# Calculated volume per atom and formation energy of crystals of two elements

This exercise uses 8 crystals of two elements. Their volume per atom and formation energy come from calculations with r2SCAN+D3(BJ) in the unnamed plane-wave code. The mean atomic mass does not come from the calculations. It is found from the formula alone.

| crystal | structure | volume per atom (Å³) | mean atomic mass (u) | formation energy (eV/atom) |
|---|---|---|---|---|
| Te2S | Fmmm | 29.2 | 95.8 | 0.1769 |
| Zr3Si | P4_2/n | 20.3 | 75.4 | -0.6287 |
| Ga2Se5 | C2/m | 24.9 | 76.3 | -0.4645 |
| As2Se3 | P2_1/c | 26.2 | 77.4 | -0.1342 |
| TiSe2 | R-3m | 22.5 | 68.6 | -1.2919 |
| Y2O3 | Pbcn | 14.0 | 45.2 | -3.8711 |
| VSi2 | P6_222 | 12.3 | 35.7 | -0.5306 |
| V2Ga | I4/mmm | 13.4 | 57.2 | -0.2561 |

Of all the crystals, Te2S has the highest formation energy. It is 0.1769 eV/atom. At the other end stands Y2O3, with -3.8711 eV/atom. The mean atomic mass and the formation energy mostly rise together. A crystal with a higher mean atomic mass usually has a higher formation energy. Zr3Si has a higher mean atomic mass than V2Ga (75.4 u against 57.2 u). Yet its formation energy is lower: -0.6287 eV/atom against -0.2561 eV/atom.